Calculated formation energy and effective hole mass for crystals that contain indium

The table below covers 10 crystals that contain indium. The formation energy and effective hole mass in it were calculated with PBEsol, using SIESTA.

```
crystal              formation energy (eV/atom)  hole mass (mₑ)
AlGa5In2As8 (I-4m2)                       -0.30            0.07
GaIn4As2P3 (I-4m2)                        -0.21            0.07
InAlSb2 (P3m1)                            -0.08            0.08
Al4In4Sb5As3 (Pmm2)                       -0.16            0.08
AlGaIn3As2P3 (Cm)                         -0.29            0.13
Zn2GaIn3Te8 (C2)                          -0.29            0.17
AlGa3InP5 (R3m)                           -0.37            0.27
Sc3AlInN5 (Cm)                            -1.62            0.49
YGa2InO6 (P-3m1)                          -2.33            1.86
TaNbIn2O8 (P2)                            -2.41            2.02
```

Now compare effective hole mass with formation energy: crystals with a larger effective hole mass mostly have a lower formation energy. Not every crystal fits, though. InAlSb2 has an effective hole mass of 0.08 mₑ against 0.07 mₑ for AlGa5In2As8, but its formation energy, at -0.08 eV/atom, is higher than the -0.30 eV/atom of AlGa5In2As8. For formation energy, the two ends are InAlSb2 at -0.08 eV/atom and TaNbIn2O8 at -2.41 eV/atom. Take the 4 crystals that contain arsenic. Their mean formation energy is -0.24 eV/atom. For the remaining crystals it's -1.18 eV/atom.

Whether all of these crystals can be made is a separate question that calculations of this kind do not answer, since some exist only on paper.